Lattice parameter c, lattice parameter b and volume per atom across crystals of space group Cmm2 that contain carbon

For 7 crystals of space group Cmm2 that contain carbon, the lattice parameter c, lattice parameter b and volume per atom were calculated with PET-OMAD-S, using UPET. The results are collected in the table that follows. The mean atomic mass in the table is not a result of the calculations. It follows directly from the chemical formula.

```
crystal     c (Å)  mean atomic mass (u)  b (Å)  volume per atom (Å³)
Si3Ge2PbC2  5.428                    58  8.010                 16.87
Si3Ge2SnC2  5.304                    47  7.828                 16.25
Si5Sn2C     5.492                    49  7.711                 20.19
ZrSi3Ge2C2  5.761                    43  7.352                 16.06
NbSi3Ge2C2  5.514                    43  7.266                 15.49
Ta2Nb2C3N   5.197                    75  5.989                 11.14
Ta2Nb2CN3   5.112                    75  5.901                 10.79
```

The spread in lattice parameter b is bounded by Ta2Nb2CN3, at 5.901 Å, and Si3Ge2PbC2, at 8.010 Å. A larger lattice parameter b usually goes along with a larger volume per atom, although the pattern is not strict. The tendency does not hold everywhere. For Si3Ge2PbC2, the lattice parameter b is 8.010 Å, above the 7.711 Å of Si5Sn2C, but the volume per atom of Si3Ge2PbC2, 16.87 Å³, is smaller than that of Si5Sn2C, 20.19 Å³.